# Films with (100) faces that contain arsenic and their calculated density of states near the Fermi level, mean nearest-neighbour distance and work function

Let's start with the table. It holds the density of states near the Fermi level, mean nearest-neighbour distance and work function of 9 films with (100) faces that contain arsenic, all computed with PBE in VASP.

```
crystal	crystal structure	film	DOS within 0.2 eV of the Fermi level (states/eV per atom)	mean nearest-neighbour distance (Å)	work function (eV)
BaNi2As2(100)	I4/mmm	8.3 Å	0.865	2.5290	3.7
SrNi2As2(100)	I4/mmm	6.2 Å	0.791	2.4886	3.8
WMoSi2As2(100)	–	8 Å, As at the surface	0.743	2.6293	4.8
LiFe2AgAs2(100)	–	8 Å, Ag at the surface	0.731	2.4408	4.7
LaNi2As2(100)	P4/nmm	4.3 Å	0.624	2.4589	4.0
CaNi2As2(100)	I4/mmm	8.2 Å	0.605	2.4467	4.1
NaLiFe2As2(100)	–	8 Å, Na at the surface	0.529	2.4440	3.2
Ni2Sb3As(100)	–	10 Å, As at the surface	0.328	2.4322	4.7
Cu2As(100)	P4/nmm	9.6 Å	0.326	2.4450	4.8
```

The density of states near the Fermi level spans from 0.326 states/eV per atom for Cu2As(100) up to 0.865 states/eV per atom for BaNi2As2(100). As a rough pattern, crystals with a larger mean nearest-neighbour distance also tend to have a higher density of states near the Fermi level, though not every pair follows it.

CaNi2As2(100) and LiFe2AgAs2(100) go against the trend. CaNi2As2(100) has the larger mean nearest-neighbour distance of the two (2.4467 Å versus 2.4408 Å), but its density of states near the Fermi level of 0.605 states/eV per atom is lower than the 0.731 states/eV per atom we get for LiFe2AgAs2(100). LiFe2AgAs2(100) (2.4408 Å) and Cu2As(100) (2.4450 Å) are close in mean nearest-neighbour distance. In density of states near the Fermi level they are clearly apart, at 0.731 states/eV per atom and 0.326 states/eV per atom.